The table summarizes SCAN results from VASP 6.6.1 for the density of states near the Fermi level and maximum atomic spin moment of 7 point defects in crystals that contain cobalt. All calculations start from structures that had already been relaxed with PBE.

| crystal | crystal structure | defect | DOS within 0.4 eV of the Fermi level (states/eV per atom) | max. spin moment of an atom (μB) |
|---|---|---|---|---|
| AlFeCo2 | P4/mmm | 25% Ge | 0.27 | 3.018 |
| CoNi3Si8 | Pmmm | Co-on-Si antisite (next to 2 Co, 2 Ni and 6 Si), cell of 24 atoms | 0.29 | 1.878 |
| Sr2Co2O5 | P4/mmm | O vacancy (next to 2 Co), cell of 35 atoms | 0.31 | 2.637 |
| Al3CoAg2 | P3m1 | B-doped, cell of 24 atoms | 0.38 | 0.941 |
| YCo3B2 | P6/mmm | Co-on-B antisite, cell of 36 atoms | 0.53 | 1.985 |
| Fe3CoNi8 | Pmmm | 12.5% Au | 0.59 | 3.225 |
| Co2Rh | P-6m2 | 4.17% Au | 0.86 | 2.128 |

The highest density of states near the Fermi level in the table belongs to Co2Rh with 4.17% Au (0.86 states/eV per atom), and the lowest to AlFeCo2 with 25% Ge (0.27 states/eV per atom). No obvious connection between the maximum atomic spin moment and the density of states near the Fermi level emerges from these values.